## Computed electron affinity and minimum direct gap of sheets that contain iodine

We calculated electron affinity and minimum direct gap for 7 sheets that contain iodine. The method was PBEsol+D3(BJ) and the program was GPAW 26.7.0. The results are collected in the table below. The crystal structures were relaxed beforehand with PBE+D3(BJ), a different method from the one used for these values.

\begin{tabular}{lrrr}
\hline
crystal & form & electron affinity (eV) & minimum direct gap (eV) \\
\hline
Li4I2O & 3 layers & 1.761 & 4.550 \\
CdI2 & 2 layers & 3.746 & 2.630 \\
SbAsI6 & single layer & 3.761 & 2.133 \\
BiI3 & 4 layers & 3.805 & 2.326 \\
PbI2 & 3 layers & 3.967 & 2.227 \\
MgHgI4 & 2 layers & 4.397 & 1.772 \\
LiIO4 & 4 layers & 6.485 & 1.941 \\
\hline
\end{tabular}

On the whole, a larger minimum direct gap goes with a smaller electron affinity in this table. A few crystals may not follow this. BiI3 and SbAsI6 go against this tendency. BiI3 has the larger minimum direct gap of the two (2.326 eV and 2.133 eV), but its electron affinity of 3.805 eV is larger than that of SbAsI6, which is 3.761 eV. The minimum direct gap is largest for Li4I2O (4.550 eV) and smallest for MgHgI4 (1.772 eV).